# Point defects in crystals that contain arsenic: distance to the site's neighbours and change in volume per atom

Below are the distance to the site's neighbours and change in volume per atom of 18 point defects in crystals that contain arsenic, each calculated with PBE using VASP.

```json
[
  {"crystal": "GaAs", "crystal structure": "zinc blende", "defect": "Pb-doped, cell of 32 atoms", "mean distance to neighbours (Å)": 2.7612, "change in volume (%)": 3.18},
  {"crystal": "Al5As4P", "crystal structure": "R3m", "defect": "Sn-doped, cell of 30 atoms", "mean distance to neighbours (Å)": 2.6959, "change in volume (%)": 2.16},
  {"crystal": "ZnGeAs2", "crystal structure": "I-42d", "defect": "12.5% Cu", "mean distance to neighbours (Å)": 2.3905, "change in volume (%)": -0.93},
  {"crystal": "ZrHfAs2", "crystal structure": "P-6m2", "defect": "25% Sb", "mean distance to neighbours (Å)": 2.8942, "change in volume (%)": 5.72},
  {"crystal": "AlGaSbAs", "crystal structure": "P3m1", "defect": "25% O", "mean distance to neighbours (Å)": 2.3401, "change in volume (%)": -3.09},
  {"crystal": "Al2BAs3", "crystal structure": "P3m1", "defect": "Ge-doped, cell of 24 atoms", "mean distance to neighbours (Å)": 2.0542, "change in volume (%)": -0.16},
  {"crystal": "In5As2P3", "crystal structure": "Imm2", "defect": "10% Zn", "mean distance to neighbours (Å)": 2.4688, "change in volume (%)": -2.65},
  {"crystal": "Ga6AsP5", "crystal structure": "Pm", "defect": "Pb-doped, cell of 24 atoms", "mean distance to neighbours (Å)": 2.6642, "change in volume (%)": 4.17},
  {"crystal": "Al2In4Sb5As", "crystal structure": "P3m1", "defect": "Ge-doped, cell of 36 atoms", "mean distance to neighbours (Å)": 2.5838, "change in volume (%)": -1.40},
  {"crystal": "SrPd2AsP", "crystal structure": "P4mm", "defect": "16.7% K", "mean distance to neighbours (Å)": 3.3732, "change in volume (%)": 0.03},
  {"crystal": "Al2In2Sb2AsP", "crystal structure": "Pmm2", "defect": "12.5% Sn", "mean distance to neighbours (Å)": 2.7886, "change in volume (%)": 2.09},
  {"crystal": "Al4InAs2P3", "crystal structure": "R3m", "defect": "C-doped, cell of 30 atoms", "mean distance to neighbours (Å)": 2.0332, "change in volume (%)": -3.50},
  {"crystal": "AlGa2As3", "crystal structure": "C222", "defect": "Si-doped, cell of 24 atoms", "mean distance to neighbours (Å)": 2.4380, "change in volume (%)": -0.11},
  {"crystal": "AlTlAsP", "crystal structure": "Pmm2", "defect": "S-doped, cell of 32 atoms", "mean distance to neighbours (Å)": 2.6357, "change in volume (%)": 1.02},
  {"crystal": "Al2In2SbAs2P", "crystal structure": "Pmm2", "defect": "12.5% Se", "mean distance to neighbours (Å)": 2.6969, "change in volume (%)": 1.23},
  {"crystal": "SbAs2Te3", "crystal structure": "P3m1", "defect": "Br-doped, cell of 36 atoms", "mean distance to neighbours (Å)": 3.1938, "change in volume (%)": 0.91},
  {"crystal": "Al3Ga3SbAs5", "crystal structure": "P3m1", "defect": "16.7% Si", "mean distance to neighbours (Å)": 2.4489, "change in volume (%)": -0.10},
  {"crystal": "In2SbAs", "crystal structure": "P-4m2", "defect": "Sn-doped, cell of 32 atoms", "mean distance to neighbours (Å)": 2.7989, "change in volume (%)": 0.69}
]
```

I see a tendency for a larger change in volume per atom to go with a larger distance to the site's neighbours. It is not without exceptions. Compare Pb-doped Ga6AsP5 with SrPd2AsP with 16.7% K: Pb-doped Ga6AsP5 has the larger change in volume per atom (4.17 % versus 0.03 %), but a distance to the site's neighbours (2.6642 Å) that is smaller than that of SrPd2AsP with 16.7% K (3.3732 Å). A second exception: Pb-doped GaAs has the larger change in volume per atom (3.18 % against 0.91 % for Br-doped SbAs2Te3), yet its distance to the site's neighbours is smaller (2.7612 Å against 3.1938 Å).